The table lists the density, Fermi velocity and volume per atom of 10 crystals of two elements. All values were calculated with PBEsol in GPAW.

```
crystal               density (g/cm³)  mean Fermi velocity (×10⁵ m/s)  volume per atom (Å³)
NaPd3 (I4/mmm)                    9.3                             2.1                 15.36
Co3Cu (I4/mmm)                    9.3                             2.5                 10.73
NaAs (zinc blende)                2.4                             2.6                 33.93
Co3Pd (Pmmm)                     10.1                             3.0                 11.69
Al2Mo (antifluorite)              4.5                             3.6                 18.24
Ta2B (CdI2 type)                 14.4                             4.0                 14.30
W2Mo (P-3m1)                     16.5                             7.8                 15.58
PdGe (CsCl type)                  9.8                             8.2                 15.20
AlAg (Pmmn)                       6.9                             9.3                 16.14
Si3Sn (Fm-3m)                     4.8                            11.8                 17.57
```

Of all crystals listed, NaAs has the largest volume per atom (33.93 Å³). Co3Cu has the smallest volume per atom (10.73 Å³). There is an inverse tendency between volume per atom and density. Crystals with a larger volume per atom mostly show a lower density. An example against the trend is W2Mo. Its volume per atom of 15.58 Å³ exceeds the 10.73 Å³ of Co3Cu. Its density of 16.5 g/cm³ is nonetheless higher than that of Co3Cu, which is 9.3 g/cm³. The larger volume per atom of W2Mo does not make it the less dense crystal. Its atoms are heavier on average, with 155 u against 60 u for Co3Cu. This difference in mass fully accounts for the higher density of W2Mo.